Values of minimum optical phonon frequency, lattice parameter a, maximum zone-centre phonon frequency without LO shift and density for 11 crystals with the Heusler structure that contain rhodium. They were calculated in MACE 0.3.16 with MACE-MPA-0.

```
crystal  min. optical phonon at Γ (cm⁻¹)   a (Å)  max. phonon at Γ, no LO shift (cm⁻¹)  density (g/cm³)
VCd2Rh                             107.4  6.5435                                 173.4             8.98
Al2CuRh                            106.1  5.9701                                 306.3             6.88
Cd2RhW                              48.1  6.5492                                 163.5            12.10
Al2RhRu                            206.4  6.0012                                 319.4             7.93
MnCd2Rh                            112.0  6.5141                                 174.0             9.20
MgAlRh2                            181.3  6.1162                                 320.7             7.46
Zn2RhRu                            111.3  6.0571                                 193.9            10.01
FePd2Rh                            119.5  6.2040                                 176.0            10.34
Fe2CoRh                            190.4  5.8853                                 233.7             8.91
FeNi2Rh                            147.3  5.8351                                 196.3             9.23
CuRh2Sn                            157.9  6.2222                                 185.8            10.70
```

The density of Cd2RhW is 12.10 g/cm³, the highest here. The density of Al2CuRh is 6.88 g/cm³, the lowest here. Density and maximum zone-centre phonon frequency without LO shift tend to move in opposite directions. Where the density is higher, the maximum zone-centre phonon frequency without LO shift is mostly lower. An example that breaks the trend is Zn2RhRu, whose density of 10.01 g/cm³ is higher than the 8.98 g/cm³ of VCd2Rh, but whose maximum zone-centre phonon frequency without LO shift of 193.9 cm⁻¹ is higher than the 173.4 cm⁻¹ of VCd2Rh. The mean density is 7.42 g/cm³ over the 3 crystals that contain aluminium. Over the others it is 9.93 g/cm³.